## Table of longitudinal speed of sound and bulk modulus for crystals of space group Cm

For 14 crystals of space group Cm, the longitudinal speed of sound and bulk modulus were calculated with PET-MAD-S 1.6+D3(BJ) using UPET, and the results are collected below.

\begin{tabular}{lrr}
\hline
crystal & longitudinal speed of sound (km/s) & bulk modulus (GPa) \\
\hline
Sc4AlGa2InN8 & 8.27 & 212.8 \\
Hf2TiSi3C6 & 6.82 & 191.7 \\
YGa4InN6 & 6.63 & 169.3 \\
AlGa2B3P6 & 7.93 & 108.8 \\
Al2GaB3P6 & 8.25 & 103.0 \\
Al2B3As4P & 6.88 & 101.7 \\
Al3AsP2 & 6.99 & 79.2 \\
AlGa2In3P6 & 5.38 & 73.1 \\
AlIn2AsP2 & 5.02 & 68.1 \\
AlGaIn4As6 & 4.33 & 60.6 \\
AlGa3Bi2As2 & 3.96 & 54.3 \\
Ga2In3Sb5 & 3.69 & 45.8 \\
Zn2BeHg3Te6 & 3.18 & 45.8 \\
MgZnCd4Te6 & 3.29 & 40.7 \\
\hline
\end{tabular}

Sc4AlGa2InN8 has the highest longitudinal speed of sound (8.27 km/s) and Zn2BeHg3Te6 the lowest longitudinal speed of sound (3.18 km/s). In most cases, the higher the bulk modulus, the higher the longitudinal speed of sound. The trend does not hold for Hf2TiSi3C6 and Al2GaB3P6, among others: Hf2TiSi3C6 has the higher bulk modulus of the two (191.7 GPa against 103.0 GPa) but a lower longitudinal speed of sound (6.82 km/s against 8.25 km/s). Grouping the crystals by whether they contain boron gives a mean longitudinal speed of sound of 7.69 km/s for the 3 that do and 5.23 km/s for the others.